The table lists the Fermi velocity and net spin moment per atom of 10 crystals that contain iron, as calculated at the RPBE level with SIESTA. All structures had been relaxed previously, using PBEsol.

```
crystal	structure	mean Fermi velocity (×10⁵ m/s)	net moment per atom (μB)
Fe2Ni	P-3m1	3.21	1.9
Fe2CoNi	P2/m	2.88	1.8
FeNi	WC type	3.59	1.6
MnAlFeAu	F-43m	4.79	1.2
Fe2PdRu	Pmmm	2.88	1.2
AlFe2Cu	Pmmm	3.87	1.1
MnAlFePt	F-43m	1.56	1.0
MnAlFeCo	F-43m	0.96	0.8
VFe2	CdI2 type	2.93	0.7
FeNiB2	Amm2	3.54	0.3
```

From the values obtained, no clear connection between the net spin moment per atom and the Fermi velocity is found. Among the crystals listed, the net spin moment per atom is largest for Fe2Ni, at 1.9 μB, and smallest for FeNiB2, at 0.3 μB.